**Silicon-doped crystals: distance to the site's neighbours and change in volume per atom**

This table holds distance to the site's neighbours and change in volume per atom for 8 silicon-doped crystals. The calculations used r2SCAN+D3(BJ) as implemented in VASP.

```
crystal,crystal structure,defect,mean distance to neighbours (Å),change in volume (%)
Al2PN,R3m,"Si-doped, cell of 28 atoms",2.37,4.422
GaSe,P6_3/mmc,"Si-doped, cell of 32 atoms",2.38,-0.640
GeS2,P4_2/nmc,"Si-doped, cell of 24 atoms",2.15,-0.845
InSe,P6_3/mmc,"Si-doped, cell of 32 atoms",2.43,-1.258
HfS2,CdI2 type,"Si-doped, cell of 27 atoms",2.73,-1.486
BiI,C2/m,"Si-doped, cell of 24 atoms",2.72,-1.778
Sb2TeSe2,R-3m,"Si-doped, cell of 35 atoms",2.83,-2.223
PtSe2,CdI2 type,"Si-doped, cell of 27 atoms",2.45,-4.817
```

A larger change in volume per atom tends to go with a smaller distance to the site's neighbours. Compare Si-doped HfS2 and Si-doped PtSe2. Si-doped HfS2 has a larger change in volume per atom (-1.486 %, against -4.817 % for Si-doped PtSe2), but a larger distance to the site's neighbours (2.73 Å, against 2.45 Å).